**Calculated minimum direct gaps of crystals of three elements**

The minimum direct gaps of 14 crystals of three elements were computed with VASP, using rev-vdW-DF2, and are shown in the following table. The calculations used structures that had first been relaxed with PBEsol. The mean atomic mass in the table is not a result of the calculations. It follows directly from the formula.

```
crystal	minimum direct gap (eV)	mean atomic mass (u)
WPbO4 (I4_1/a)	3.27	76
MgPt3O6 (Cmmm)	0.36	71
CsNbS3 (Amm2)	1.62	64
ZnSnP2 (I-42d)	0.82	62
LaNbO4 (I4_1/a)	4.24	49
KSbO2 (R-3m)	1.48	48
Nb4Ag2O11 (C2/m)	1.64	45
SnSiO3 (R-3)	3.02	39
MgZn6O7 (R3m)	0.91	38
Al4AsP3 (Cm)	1.69	34
YAl2N3 (Cmc2_1)	2.45	31
MgZnO2 (P3m1)	1.65	30
ZnSiO3 (R-3)	4.17	28
LiAlS2 (P3m1)	1.52	25
```

Sorting the crystals by minimum direct gap does not bring the mean atomic mass into any recognisable order. Compare CsNbS3 and MgZnO2. Their minimum direct gap is close (1.62 eV against 1.65 eV), their mean atomic mass is not (64 u against 30 u).